# Crystals that contain arsenic: mean nearest-neighbour distance, density and band gap

The table below lists mean nearest-neighbour distance, density and band gap for 18 crystals that contain arsenic, calculated with PBEsol+D3 in SIESTA. The mean atomic mass is not a calculated result. It follows directly from the formula.

| crystal | mean nearest-neighbour distance (Å) | density (g/cm³) | band gap (eV) | mean atomic mass (u) |
|---|---|---|---|---|
| GaAl3As4 (Cm) | 2.46 | 4.08 | 1.1 | 56.3 |
| Al2AsP (P-4m2) | 2.40 | 3.06 | 1.1 | 40.0 |
| GaInAs2 (P-4m2) | 2.51 | 5.49 | 0.0 | 83.6 |
| AlGa2As3 (P3m1) | 2.45 | 4.76 | 0.9 | 65.2 |
| In2AsN (P-4m2) | 2.33 | 6.22 | 0.0 | 79.6 |
| AlGa3As2P2 (Amm2) | 2.39 | 4.33 | 1.2 | 56.0 |
| AlTlAsP (R3m) | 2.44 | 5.66 | 0.3 | 84.3 |
| Zn2GeSnAs4 (I-4) | 2.45 | 5.50 | 0.1 | 77.7 |
| ZnCdSi2As4 (I-4) | 2.40 | 4.95 | 1.0 | 66.7 |
| CdSiAs2 (I-42d) | 2.43 | 5.11 | 0.8 | 72.6 |
| CsNa2As (Heusler) | 3.31 | 3.78 | 0.6 | 63.5 |
| Ga3As2N (I-4m2) | 2.25 | 5.60 | 0.0 | 62.2 |
| Ga6AsP4N (P1) | 2.19 | 4.65 | 0.2 | 52.6 |
| Li2MgZnAs2 (P-4m2) | 2.59 | 3.90 | 1.2 | 42.2 |
| AlInAsP (R3m) | 2.43 | 4.29 | 1.4 | 61.9 |
| Al2GaAs3 (P3m1) | 2.45 | 4.23 | 1.2 | 58.1 |
| GaIn2As3 (Imm2) | 2.52 | 5.52 | 0.0 | 87.4 |
| Al3AsP2 (Imm2) | 2.38 | 2.84 | 1.3 | 36.3 |

There is an inverse tendency between density and band gap. Where the density is higher, the band gap is mostly smaller. Compare AlGa3As2P2 with CsNa2As: density 4.33 g/cm³ against 3.78 g/cm³, so AlGa3As2P2 has the higher density. Its band gap, 1.2 eV, is still larger than the 0.6 eV of CsNa2As. Band gaps from PBEsol+D3 are usually smaller than measured ones.